Log entry, crystals that contain manganese: band gap and maximum atomic spin moment

What follows are 6 crystals that contain manganese with their band gap and maximum atomic spin moment. Every value comes from our own LDA+U calculations in SIESTA 5.4.2. The crystal structures were relaxed beforehand with r2SCAN, not with the method used for these values.

```
crystal           structure  band gap (eV)  max. spin moment of an atom (μB)
MnNiF6                  R-3          2.096                             2.903
BaSrMn2O6             P-6m2          1.548                             3.000
TiMnO3                  R3c          2.179                             4.567
MnCO3                  R-3c          3.488                             4.592
RbMnF3     cubic perovskite          3.806                             4.617
MnSO4                  Cmcm          3.220                             4.644
```

The band gap ranges from 1.548 eV for BaSrMn2O6 up to 3.806 eV for RbMnF3. The band gap and the maximum atomic spin moment mostly rise together here, with a few crystals out of step. An exception to watch for is MnNiF6. Its band gap of 2.096 eV is above the 1.548 eV of BaSrMn2O6, and still its maximum atomic spin moment (2.903 μB) is smaller than that of BaSrMn2O6 (3.000 μB).